The calculations cover 12 crystals that contain oxygen. They were run with PBE in VASP. The table collects the resulting band gap and effective hole mass.

| crystal | structure | band gap (eV) | hole mass (mₑ) |
|---|---|---|---|
| MgZr4ZnO10 | Amm2 | 4.25 | 3.2 |
| Na2TaNbO6 | C2/c | 3.86 | 2.5 |
| Li2TaNbO6 | C2/c | 3.84 | 1.6 |
| Sc2O3 | R3m | 2.95 | 1.0 |
| MgHfZn3O6 | R3m | 1.74 | 2.4 |
| Sr2GaAgO4 | P4/mmm | 1.38 | 1.3 |
| HfSn3O8 | P2/m | 1.34 | 1.6 |
| ZrSO | half-Heusler | 1.16 | 0.6 |
| Sr2VBiO6 | I4/m | 0.86 | 0.3 |
| Ge3SnO8 | Cmmm | 0.84 | 1.4 |
| NaAu7O4 | C2/m | 0.57 | 0.5 |
| Rb6IClO2 | P4/mmm | 0.49 | 1.0 |

The effective hole mass and the band gap tend to go together. A larger effective hole mass mostly comes with a larger band gap. HfSn3O8 and Sc2O3 do not fit the tendency. HfSn3O8 has a larger effective hole mass (1.6 mₑ, against 1.0 mₑ for Sc2O3). Its band gap is smaller all the same (1.34 eV, against 2.95 eV). The range of the band gap runs from 0.49 eV for Rb6IClO2 to 4.25 eV for MgZr4ZnO10.